**Data on crystals of three elements: maximum zone-centre phonon frequency without LO shift, mean nearest-neighbour distance and density**

The table below lists the maximum zone-centre phonon frequency without LO shift, mean nearest-neighbour distance and density of 14 crystals of three elements, all calculated with revPBE+D3(BJ) in SIESTA 5.4.2.

| crystal | structure | max. phonon at Γ, no LO shift (cm⁻¹) | mean nearest-neighbour distance (Å) | density (g/cm³) |
|---|---|---|---|---|
| Rb2ICl | P4/mmm | 119 | 3.575 | 3.78 |
| NaInSe2 | R-3m | 217 | 2.829 | 5.20 |
| In3SbP2 | P3m1 | 322 | 2.597 | 5.12 |
| Mg4As2Se | P-6m2 | 436 | 2.537 | 2.87 |
| Ga2TeSe | R3m | 295 | 2.533 | 5.23 |
| GaInAs2 | R3m | 255 | 2.520 | 5.34 |
| Mg3Se2S | I-4m2 | 366 | 2.512 | 2.93 |
| Ga3SbAs2 | Imm2 | 272 | 2.499 | 5.32 |
| GaInP2 | R3m | 364 | 2.411 | 4.47 |
| Al3AsP2 | P3m1 | 462 | 2.363 | 2.90 |
| MgZnO2 | P-6m2 | 522 | 2.020 | 4.44 |
| ZnAu2O4 | I4_1/amd | 637 | 2.010 | 8.87 |
| ZnCu2O4 | I4_1/amd | 644 | 1.896 | 5.60 |
| MgGeN2 | R3m | 804 | 1.893 | 4.27 |

In general, a larger mean nearest-neighbour distance goes along with a lower maximum zone-centre phonon frequency without LO shift in this set. This is not without exceptions. Mg4As2Se, whose mean nearest-neighbour distance of 2.537 Å is larger than that of Ga3SbAs2 (2.499 Å), has a maximum zone-centre phonon frequency without LO shift of 436 cm⁻¹, which is higher than the 272 cm⁻¹ of Ga3SbAs2.

A further exception concerns In3SbP2 and GaInAs2: In3SbP2 has the larger mean nearest-neighbour distance of the two, 2.597 Å against 2.520 Å, yet its maximum zone-centre phonon frequency without LO shift is higher than that of GaInAs2, with 322 cm⁻¹ compared with 255 cm⁻¹. At one end of the range stands MgGeN2, whose maximum zone-centre phonon frequency without LO shift of 804 cm⁻¹ is the highest in the table, and at the other end Rb2ICl, with 119 cm⁻¹.